### Results for point defects in crystals that contain hafnium: defect formation energy, maximum shift of a host atom, maximum gap near the Fermi level and outward shift of the neighbours

Here we collect defect formation energy, maximum shift of a host atom, maximum gap near the Fermi level and outward shift of the neighbours of 8 point defects in crystals that contain hafnium, each value calculated with r2SCAN using VASP.

| crystal | crystal structure | defect | defect formation energy (eV) | max. shift of a host atom (Å) | max. gap near the Fermi level (eV) | mean outward shift of neighbours (Å) |
|---|---|---|---|---|---|---|
| Ba3HfSn2O9 | P4/mmm | O vacancy (site 4 of 4), cell of 29 atoms | 4.74 | 0.075 | 0.41 | -0.1 |
| HfSeS | – | S-on-Se antisite, sheet, cell of 36 atoms | -0.42 | 0.027 | 1.14 | 0.0 |
| HfNb2O6 | P4_2/mnm | Nb vacancy, cell of 35 atoms | 2.25 | 0.293 | 2.05 | 0.1 |
| HfTiO4 | I-4m2 | Hf vacancy, cell of 29 atoms | 18.13 | 0.433 | 2.35 | 0.2 |
| HfO2 | Pca2_1 | O vacancy (4-fold site), cell of 23 atoms | 0.90 | 0.068 | 2.46 | 0.0 |
| Zr2HfTiO8 | I-4 | Zr vacancy (4-fold site), cell of 23 atoms | 17.33 | 0.476 | 2.62 | 0.4 |
| ZrHf2TiO8 | P-42m | Hf vacancy, cell of 23 atoms | 17.83 | 0.336 | 2.81 | 0.3 |
| ZrHfO4 | Pmn2_1 | Zr vacancy, cell of 23 atoms | 17.82 | 0.463 | 3.02 | 0.2 |

The Zr vacancy in ZrHfO4 has the largest maximum gap near the Fermi level in the table, at 3.02 eV, and the O vacancy in Ba3HfSn2O9 the smallest, at 0.41 eV. The maximum gap near the Fermi level and the outward shift of the neighbours tend to rise together here: a larger maximum gap near the Fermi level usually comes with a larger outward shift of the neighbours. Compare the Zr vacancy in ZrHfO4 with the Zr vacancy in Zr2HfTiO8: the maximum gap near the Fermi level of the Zr vacancy in ZrHfO4 is larger (3.02 eV against 2.62 eV), and still its outward shift of the neighbours is smaller, at 0.2 Å against 0.4 Å. For the 3 entries that contain zirconium, the mean maximum gap near the Fermi level comes to 2.82 eV. The other entries give 1.68 eV.